# Calculated ionisation energy, minimum direct gap and electron affinity of films that contain sulfur

For this exercise we took 15 films that contain sulfur and calculated their ionisation energy, minimum direct gap and electron affinity with HSE06, using the unnamed plane-wave code. The results are in the table. The structures used here came from an earlier relaxation with r2SCAN.

\begin{tabular}{lrrrrr}
\hline
crystal & crystal structure & film & ionisation energy (eV) & minimum direct gap (eV) & electron affinity (eV) \\
\hline
Zn3Hg2SeS4(11-20) & R3m & 4.0 Å & 6.4 & 2.873 & 3.52 \\
KYS2(11-20) & R-3m & 6.1 Å & 4.8 & 2.819 & 2.02 \\
In3BiS6(010) & P2\_1/m & 7.7 Å & 6.7 & 2.264 & 4.53 \\
ZnHg2TeS2(100) & Imm2 & 8.6 Å & 6.1 & 2.035 & 4.04 \\
Hg3TeS2(11-20) & P3m1 & 4.4 Å & 5.8 & 2.022 & 3.81 \\
Ag2S3(100) & Fdd2 & 6.0 Å & 6.2 & 1.985 & 4.42 \\
BaTiAg2S4(010) & I222 & 10.5 Å & 6.0 & 1.746 & 4.26 \\
HgGeS(11-20) & P3m1 & 7.1 Å & 5.6 & 1.745 & 4.03 \\
CuSiAsS(11-20) & R3m & 7.5 Å & 5.8 & 1.528 & 4.54 \\
CuSbS2(100) & Pnma & 15.0 Å & 5.6 & 1.281 & 4.69 \\
Cu2GeTeS2(100) & Imm2 & 7.8 Å & 5.6 & 1.163 & 4.44 \\
In4CdSb4S(11-20) & R3m & 6.8 Å & 5.1 & 1.123 & 4.14 \\
InBiS2(010) & P2\_1/m & 11.1 Å & 5.4 & 1.102 & 4.52 \\
Ga4CdBi4S(010) & R3m & 8.9 Å & 4.6 & 0.987 & 3.62 \\
Cu2GeS3(010) & Imm2 & 16.5 Å & 5.3 & 0.714 & 4.59 \\
\hline
\end{tabular}

The largest minimum direct gap in the table belonged to Zn3Hg2SeS4(11-20), with 2.873 eV, and the smallest to Cu2GeS3(010), with 0.714 eV. The ionisation energy and the minimum direct gap tended to move together. Crystals whose ionisation energy was higher mostly had a minimum direct gap that was larger. The trend did not hold for every pair. CuSiAsS(11-20) had the higher ionisation energy (5.8 eV against 4.8 eV), yet its minimum direct gap (1.528 eV) was smaller than that of KYS2(11-20) (2.819 eV).